You'll find 12 crystals that contain strontium listed below together with their volume per atom and elastic constant C44, each calculated with PBE using VASP. Bear in mind that these calculations say nothing about whether every one of these crystals can be made. Some are known only as predictions.

```
crystal           structure  volume per atom (Å³)  C44 (GPa)
SrTi2PbO6             Fm-3m                 12.38      102.7
SrMoO3     cubic perovskite                 12.81       63.8
Sr2TiSnO6             Fm-3m                 13.06       88.6
BaSrNb2O6             Fm-3m                 13.75       70.8
BaSrHf2O6            P4/mmm                 14.50       85.8
SrCuN              P6_3/mmc                 15.65       44.2
SrAgN              P4_2/mmc                 20.20       25.2
SrSi2                P4_332                 23.57       43.7
SrSe              rock salt                 31.27       21.2
SrCd              CsCl type                 33.75       19.6
KSrBr3               P4/mbm                 39.96        5.9
KSrI3                P4/mbm                 49.84        4.2
```

Broadly, the larger the volume per atom, the lower the elastic constant C44, though the rule is not strict. BaSrHf2O6 goes against this: its volume per atom is larger than that of SrMoO3 (14.50 Å³ against 12.81 Å³), yet its elastic constant C44 is higher (85.8 GPa against 63.8 GPa). The elastic constant C44 ranges from 4.2 GPa for KSrI3 up to 102.7 GPa for SrTi2PbO6. The mean elastic constant C44 is 82.3 GPa for the 5 crystals that contain oxygen and 23.4 GPa for all the others.